Calculated band gap and transverse speed of sound for crystals that contain barium

The band gap and transverse speed of sound of 10 crystals that contain barium were computed in Quantum ESPRESSO 7.5 at the PBEsol level and are listed here.

\begin{tabular}{lrrr}
\hline
crystal & structure & band gap (eV) & transverse speed of sound (km/s) \\
\hline
BaMoO4 & I4\_1/a & 4.0 & 2.24 \\
BaSrZr2O6 & Pmm2 & 3.2 & 3.77 \\
BaTaSbO6 & P312 & 2.7 & 2.48 \\
Ba2TiSnO6 & P4mm & 2.5 & 3.77 \\
BaO & rock salt & 1.9 & 2.52 \\
BaCa3S4 & Pm-3m & 1.9 & 3.32 \\
BaTe & rock salt & 1.4 & 1.85 \\
Ba4Se3O & Pm-3m & 1.3 & 2.21 \\
BaSi & Cmcm & 0.0 & 2.04 \\
BaSr2Hg3 & P-3m1 & 0.0 & 1.43 \\
\hline
\end{tabular}

The band gap and the transverse speed of sound mostly rise together across the table. BaMoO4 and Ba2TiSnO6 run against this tendency: BaMoO4 has the larger band gap (4.0 eV against 2.5 eV), yet its transverse speed of sound is lower, 2.24 km/s against 3.77 km/s.